**Crystals of space group R-3m that contain platinum and their calculated volume per atom, density and lattice parameter c**

Calculations with SIESTA 5.4.2 at the vdW-DF-C09 level yielded the volume per atom, density and lattice parameter c reported below for 6 crystals of space group R-3m that contain platinum. The mean atomic mass is not a calculated result but follows directly from the chemical formula.

\begin{tabular}{lrrrr}
\hline
crystal & volume per atom (Å³) & density (g/cm³) & mean atomic mass (u) & c (Å) \\
\hline
NiPt & 13.1 & 16.063 & 126.89 & 12.615 \\
CoPt & 13.1 & 16.056 & 127.01 & 12.755 \\
FePt & 13.7 & 15.233 & 125.46 & 12.966 \\
PtRh & 14.4 & 17.172 & 149.00 & 13.341 \\
PtIr & 14.6 & 21.972 & 193.65 & 13.373 \\
CoPtO2 & 10.2 & 11.663 & 71.50 & 17.836 \\
\hline
\end{tabular}

The density is highest for PtIr (21.972 g/cm³) and lowest for CoPtO2 (11.663 g/cm³). Across the table, the density generally follows the mean atomic mass: where the mean atomic mass is higher, the density is usually higher too. This trend does not hold for every pair, however. Of CoPt and NiPt, CoPt has the higher mean atomic mass (127.01 u against 126.89 u), yet its density (16.056 g/cm³) is lower than that of NiPt (16.063 g/cm³).